**Computed maximum atomic spin moment and density of states near the Fermi level for crystals that contain manganese**

With LDA in SIESTA 5.4.2, the maximum atomic spin moment and density of states near the Fermi level were calculated for 11 crystals that contain manganese. The table collects the results. The column for mean atomic mass comes straight from the formula of each crystal, not from the calculations.

```
crystal            max. spin moment of an atom (μB)  DOS within 0.2 eV of the Fermi level (states/eV per atom)  mean atomic mass (u)
MnCoNi2B4 (Pm)                                  0.0                                                        0.4                 34.31
ScMnCoMo (P4mm)                                 0.0                                                        1.2                 63.69
Mn2Ni (P4/nmm)                                  0.0                                                        1.5                 56.19
Mn2Fe3Co3 (Pmm2)                                0.6                                                        1.2                 56.78
MnS (P4/nmm)                                    1.0                                                        0.9                 43.50
MnCoB2 (I-4m2)                                  1.3                                                        0.7                 33.87
MnB2 (P6/mmm)                                   1.6                                                        0.3                 25.52
CaMn2AsP (P3m1)                                 1.8                                                        0.6                 51.17
MnAlRu2 (Heusler)                               2.3                                                        0.3                 71.02
MnGa (P4/mmm)                                   2.4                                                        0.5                 62.33
MnAu2 (I4/mmm)                                  3.7                                                        0.3                149.63
```

Sorting by density of states near the Fermi level brings out a trend: the maximum atomic spin moment is mostly smaller where the density of states near the Fermi level is higher, even if not in every case. One exception is MnS: its density of states near the Fermi level is higher than that of MnCoNi2B4 (0.9 states/eV per atom against 0.4 states/eV per atom), yet its maximum atomic spin moment is larger, at 1.0 μB against 0.0 μB. In the comparison of MnGa with MnB2, the tendency breaks down as well. The density of states near the Fermi level is higher for MnGa (0.5 states/eV per atom) than for MnB2 (0.3 states/eV per atom), but the maximum atomic spin moment of MnGa, 2.4 μB, is larger than the 1.6 μB found for MnB2.